The table lists the density of states near the Fermi level and lattice parameter a of 7 crystals of space group P4/mmm that contain sulfur, calculated with LDA in CP2K 2026.2. Mean atomic masses are taken from the formulas, not from the calculations.

| crystal | DOS within 0.2 eV of the Fermi level (states/eV per atom) | a (Å) | mean atomic mass (u) |
|---|---|---|---|
| TlCu4S3 | 0.439 | 3.7423 | 69.3 |
| GaInS2 | 0.352 | 3.7953 | 62.2 |
| RbCu4S3 | 0.452 | 3.8140 | 54.5 |
| Ga2TeS | 0.337 | 3.8911 | 74.8 |
| ZnPbSeS | 0.202 | 3.8994 | 95.9 |
| CdSnS2 | 0.186 | 3.9141 | 73.8 |
| Cd2TeS | 0.257 | 4.0358 | 96.1 |

The lattice parameter a ranges from 3.7423 Å for TlCu4S3 to 4.0358 Å for Cd2TeS. A larger lattice parameter a tends to go with a lower density of states near the Fermi level. One exception is RbCu4S3. Its lattice parameter a is larger than that of TlCu4S3, 3.8140 Å against 3.7423 Å, but its density of states near the Fermi level is higher, 0.452 states/eV per atom against 0.439 states/eV per atom.